**Band gaps results for crystals that contain tin**

The table below lists the band gaps of 11 crystals that contain tin, calculated with LDA in Quantum ESPRESSO. The structures were not relaxed in these runs. They had been relaxed earlier with PBE. The mean atomic mass column was taken from the formula, not from the calculations.

\begin{tabular}{lrrr}
\hline
crystal & structure & band gap (eV) & mean atomic mass (u) \\
\hline
Si2GeSnO8 & Amm2 & 1.76 & 31 \\
Sr2ZrSnO6 & P4/mmm & 2.21 & 48 \\
Ge3Sn3N8 & R-3m & 0.24 & 49 \\
BaSn2PbO6 & I-42m & 1.10 & 68 \\
CsRbSnBr2Cl4 & I-4m2 & 1.79 & 71 \\
Zr2Mo3Sn2C3 & P3m1 & 0.00 & 74 \\
Ni4CuAgSn2 & R-3m & 0.00 & 80 \\
SnSe2 & Fd-3m & 0.20 & 92 \\
GeSn & NiAs type & 0.00 & 96 \\
Cu3Au2PdSn2 & Pm & 0.00 & 116 \\
NiAuSn2 & P-6m2 & 0.00 & 123 \\
\hline
\end{tabular}

Crystals with a higher mean atomic mass generally had a smaller band gap. Against the tendency, CsRbSnBr2Cl4 shows a higher mean atomic mass than Ge3Sn3N8 (71 u vs. 49 u), while its band gap is larger (1.79 eV vs. 0.24 eV). The tendency also failed for SnSe2 compared with Zr2Mo3Sn2C3. The mean atomic mass was higher for SnSe2, at 92 u against 74 u for Zr2Mo3Sn2C3, and yet the band gap of SnSe2, at 0.20 eV, was larger than the 0.00 eV of Zr2Mo3Sn2C3. Of the entries, 3 contain oxygen. Their mean band gap was 1.69 eV, against 0.28 eV for the others.

Calculations of this kind did not show whether all of these crystals could be synthesised, and some were known only as hypothetical structures.